The minimum direct gap, electron affinity and ionisation energy of 19 films that contain magnesium are given below. These values come from calculations with LDA in SIESTA. The geometries used here come from an earlier relaxation with PBEsol.

| crystal | crystal structure | film | minimum direct gap (eV) | electron affinity (eV) | ionisation energy (eV) |
|---|---|---|---|---|---|
| MgF2(110) | – | 10 Å, F at the surface | 5.684 | 3.3 | 9.0 |
| MgCdF4(100) | Cmmm | 7.0 Å | 3.662 | 5.0 | 8.7 |
| MgV2O6(110) | C2/m | 9.8 Å | 2.458 | 5.2 | 7.6 |
| MgTa2O6(001) | P4_2/mnm | 18.4 Å | 2.592 | 5.0 | 7.6 |
| MgGeO3(001) | C2/m | 6.2 Å | 2.813 | 4.4 | 7.2 |
| Mg2BeSi3N6(110) | – | 10 Å, Be at the surface | 2.773 | 3.9 | 6.5 |
| MgSe(10-10) | wurtzite | 11.0 Å | 2.631 | 3.8 | 6.5 |
| MgZn2S3(11-20) | P3m1 | 3.9 Å | 3.244 | 3.0 | 6.2 |
| Mg4TeSe3(010) | Cm | 10.7 Å | 2.441 | 3.6 | 6.1 |
| Mg2TeS(11-20) | P3m1 | 8.6 Å | 2.571 | 3.3 | 5.9 |
| Mg2Zn3CdO6(10-10) | P31m | 5.0 Å | 1.931 | 3.9 | 5.8 |
| MgZnCd2O4(11-20) | P3m1 | 6.8 Å | 1.032 | 4.8 | 5.8 |
| MgCd3Te4(11-20) | R3m | 4.6 Å | 2.367 | 3.3 | 5.6 |
| Mg2SiSnN4(100) | I-4 | 11.8 Å | 0.234 | 5.1 | 5.3 |
| Mg5TeS4(100) | I-4m2 | 8.3 Å | 1.888 | 3.4 | 5.2 |
| Mg2SeS(010) | Pmmn | 16.0 Å | 2.155 | 3.3 | 5.1 |
| MgGeN2(100) | Pna2_1 | 11.0 Å | 1.445 | 3.6 | 4.9 |
| Mg5ZnO6(010) | Cmmm | 19.0 Å | 3.641 | 1.8 | 4.5 |
| CaMg3Si2(111) | – | 15 Å, Ca at the surface | 0.512 | 0.4 | 0.9 |

For MgF2(110) the ionisation energy is 9.0 eV, the highest value in the table. For CaMg3Si2(111) it is 0.9 eV, the lowest value. A tendency appears when we sort by the minimum direct gap. As the minimum direct gap becomes larger, the ionisation energy mostly becomes higher. Mg5ZnO6(010) and Mg4TeSe3(010) run against this tendency. Although Mg5ZnO6(010) has the larger minimum direct gap (3.641 eV, compared with 2.441 eV for Mg4TeSe3(010)), its ionisation energy of 4.5 eV is lower than the 6.1 eV of Mg4TeSe3(010). We now average the ionisation energy over two groups. For the 3 crystals that contain silicon, the mean is 4.2 eV. For all others it is 6.4 eV. For MgCdF4(100) and Mg5ZnO6(010), the minimum direct gap is almost the same, at 3.662 eV and 3.641 eV. The ionisation energy is clearly different. It is 8.7 eV for MgCdF4(100) and 4.5 eV for Mg5ZnO6(010).